# Results for crystals that contain tungsten: formation energy and mean nearest-neighbour distance

With PET-OMat-S in UPET 0.3.1, the formation energy and mean nearest-neighbour distance were calculated for 10 crystals that contain tungsten, and the table collects the results. Such calculations leave open whether each crystal here can actually be made, and a few are known only on paper.

```
crystal           formation energy (eV/atom)  mean nearest-neighbour distance (Å)
VCr2WN2 (P4mm)                        -0.470                                 2.02
NbWCN (Pm)                            -0.333                                 2.06
VW3CN3 (P3m1)                         -0.430                                 2.16
WMoN2 (Imm2)                          -0.312                                 2.18
AlW2N (P6_3/mmc)                      -0.087                                 2.34
Co2Cu3IrWMo (Pm)                       0.138                                 2.51
NbW2Si5Sn (Cm)                        -0.200                                 2.65
WGe2 (I4/mmm)                          0.072                                 2.70
RuW (Pmma)                             0.071                                 2.71
AgW4 (I4/mmm)                          0.449                                 2.73
```

No crystal in the table exceeds the formation energy of AgW4 (0.449 eV/atom), and none falls below that of VCr2WN2 (-0.470 eV/atom). The formation energy and the mean nearest-neighbour distance tend to increase together across the table. An exception is Co2Cu3IrWMo: its formation energy is higher than that of RuW (0.138 eV/atom against 0.071 eV/atom), yet its mean nearest-neighbour distance is smaller (2.51 Å against 2.71 Å). For the 5 crystals that contain nitrogen, the formation energy averages -0.326 eV/atom. The remaining crystals average 0.106 eV/atom.